Calculated maximum zone-centre phonon frequency without LO shift and formation energy for crystals of space group Cmmm

With PBEsol in the unnamed plane-wave code, we calculate the maximum zone-centre phonon frequency without LO shift and formation energy of 9 crystals of space group Cmmm and list them below. Such calculations say nothing about whether each crystal can be made. Some of the crystals listed exist only on paper.

```
crystal    max. phonon at Γ, no LO shift (cm⁻¹)  formation energy (eV/atom)
ZrTiN                                     595.1                       -1.40
AgMo                                      211.2                        0.47
Al3Rh5                                    378.0                       -0.74
YSc4GaN6                                  600.5                       -1.62
VW3                                       276.2                       -0.06
NbMo3N4                                   600.8                       -0.47
NbNF                                      829.5                       -1.51
TiNbCr2O8                                 781.4                       -2.46
VRu2WO8                                   745.0                       -1.69
```

We find the highest formation energy for AgMo, at 0.47 eV/atom, and the lowest formation energy for TiNbCr2O8, at -2.46 eV/atom. The maximum zone-centre phonon frequency without LO shift and the formation energy mostly move in opposite directions in this table. The tendency fails for NbMo3N4 against ZrTiN: the maximum zone-centre phonon frequency without LO shift of NbMo3N4 is higher (600.8 cm⁻¹ versus 595.1 cm⁻¹), and still its formation energy is higher (-0.47 eV/atom versus -1.40 eV/atom). Compare also NbNF and VRu2WO8: the maximum zone-centre phonon frequency without LO shift is 829.5 cm⁻¹ for NbNF and 745.0 cm⁻¹ for VRu2WO8, so NbNF has the higher maximum zone-centre phonon frequency without LO shift. The formation energy, however, is higher for NbNF (-1.51 eV/atom) than for VRu2WO8 (-1.69 eV/atom).